This table covers 8 crystals of 5 elements. Their effective hole mass and density were calculated with PBEsol using VASP.

```
crystal         structure  hole mass (mₑ)  density (g/cm³)
ScGa2In3Cu6O12      P-31m           2.423            6.058
ScAl2GaIn2N6           Cm           1.978            5.221
Cd2Ag2AsPO8          Amm2           1.944            6.212
LaScAlBiO6            I-4           1.199            7.266
Sc6Al3GaIn2N12        P-1           0.695            5.336
ZrTiSnPbO6           Imm2           0.547            6.972
ZrHfTi2Pb4O12        I4mm           0.515            8.588
Al5Ga3In4As6P6         P1           0.220            4.302
```

- ZrHfTi2Pb4O12 shows the highest density in the table (8.588 g/cm³), while Al5Ga3In4As6P6 shows the lowest (4.302 g/cm³).
- The density gives little guide to the effective hole mass here.
- Among the 5 crystals that contain oxygen, the density averages 7.019 g/cm³. The remaining crystals average 4.953 g/cm³.

Whether each of these crystals can actually be made is not shown by such calculations. Some of them exist only on paper.